### Crystals that contain chromium: maximum atomic spin moments

Here we have calculated the maximum atomic spin moments for 6 crystals that contain chromium, using PBEsol as the method and VASP 6.6.1 as the program, and collected the results in a table. The geometry of each crystal was taken from a previous relaxation, which used LDA as its method. The mean atomic mass in the table is not a result of the calculations. It follows directly from the chemical formula.

| crystal | mean atomic mass (u) | max. spin moment of an atom (μB) |
|---|---|---|
| Cr2CuSe4 (spinel) | 69.06 | 2.76 |
| Cr5Te8 (C2/m) | 98.52 | 2.77 |
| CrFe3Ge8 (C222) | 66.71 | 1.36 |
| Cr2Te3 (R-3) | 97.36 | 2.69 |
| Cr2S3 (R-3) | 40.03 | 2.36 |
| CrFePd6 (I4mm) | 93.30 | 3.17 |

The mean atomic mass and the maximum atomic spin moment generally go up together here: where the mean atomic mass is higher, the maximum atomic spin moment is usually larger too. We should not expect the rule to hold for every pair. For Cr5Te8 and CrFePd6, the mean atomic mass values are 98.52 u and 93.30 u, so Cr5Te8 has the higher one, but the maximum atomic spin moment values are 2.77 μB and 3.17 μB, and the maximum atomic spin moment of Cr5Te8 is smaller. Reading down the column, we find that the maximum atomic spin moment is largest for CrFePd6, at 3.17 μB, and smallest for CrFe3Ge8, at 1.36 μB.